Maximum atomic spin moment and gap between filled and empty levels of point defects in crystals that contain boron

Using VASP with HSE06, the maximum atomic spin moment and gap between filled and empty levels were calculated for 10 point defects in crystals that contain boron. The table below shows what came out. Before these calculations, the crystal structures had been relaxed with PBEsol.

| crystal | crystal structure | defect | max. spin moment of an atom (μB) | gap between filled and empty levels (eV) |
|---|---|---|---|---|
| K3Na3B2S6 | P-1 | B-on-S antisite (site 1 of 3), cell of 28 atoms | 0.196 | 1.65 |
| BSb | – | Si-doped, sheet, cell of 32 atoms | 0.139 | 0.65 |
| BN | wurtzite | N vacancy, +1.5% biaxial strain in the (0001) plane, cell of 35 atoms | 0.147 | 0.00 |
| AlBN2 | P3m1 | Zn-doped, cell of 36 atoms | 0.158 | 0.00 |
| B3SbAs2 | P3m1 | As vacancy (site 1 of 2), cell of 23 atoms | 0.329 | 1.57 |
| FeBO3 | R-3c | O vacancy, cell of 39 atoms | 4.235 | 0.38 |
| AlGaB3N5 | R3m | Sn-doped, cell of 40 atoms | 0.142 | 0.00 |
| B2SbAs | P-4m2 | As vacancy, cell of 31 atoms | 0.103 | 0.00 |
| GdB3O6 | C2/c | Y-doped, cell of 40 atoms | 6.848 | 7.49 |
| Li3BS3 | Pnma | Be-doped, cell of 28 atoms | 0.192 | 0.03 |

Comparing any two crystals in the table, the one with the larger maximum atomic spin moment will usually have the larger gap between filled and empty levels too. This is a general pattern rather than a rule without exceptions. One exception is given by Zn-doped AlBN2 and Si-doped BSb, with values of maximum atomic spin moment of 0.158 μB and 0.139 μB and values of gap between filled and empty levels of 0.00 eV and 0.65 eV. Here the crystal with the larger maximum atomic spin moment, Zn-doped AlBN2, has the smaller gap between filled and empty levels. Let us look at one more case that does not follow the pattern. For the O vacancy in FeBO3 the maximum atomic spin moment is 4.235 μB and for the B-on-S antisite in K3Na3B2S6 it is 0.196 μB, so the O vacancy in FeBO3 has the larger maximum atomic spin moment. Even so, its gap between filled and empty levels of 0.38 eV is smaller than the value of 1.65 eV for the B-on-S antisite in K3Na3B2S6.